## A table of electron affinity, ionisation energy and mean nearest-neighbour distance for single layers

Below you will find 12 single layers. Their electron affinity, ionisation energy and mean nearest-neighbour distance were calculated with LDA, and Quantum ESPRESSO 7.5 was the program used.

| crystal | electron affinity (eV) | ionisation energy (eV) | mean nearest-neighbour distance (Å) |
|---|---|---|---|
| SnSe | 3.745 | 4.761 | 2.7948 |
| MgIBr | 2.840 | 6.242 | 2.7337 |
| GeTe | 3.600 | 4.256 | 2.6940 |
| SnS | 3.750 | 4.829 | 2.6719 |
| CdCl2 | 4.096 | 8.005 | 2.5985 |
| ZrS2 | 5.540 | 6.502 | 2.5319 |
| PtSe2 | 4.546 | 5.897 | 2.4820 |
| As | 4.050 | 5.452 | 2.4481 |
| TaVPbS6 | 5.785 | 6.276 | 2.3987 |
| P | 4.466 | 5.027 | 2.2034 |
| GaN | 3.143 | 5.630 | 1.8201 |
| AlN | 2.603 | 5.637 | 1.7807 |

A quick scan shows that the mean nearest-neighbour distance ranges from 1.7807 Å for AlN up to 2.7948 Å for SnSe. In this set of crystals, the ionisation energy does not tell us much about the mean nearest-neighbour distance. The two show no clear connection.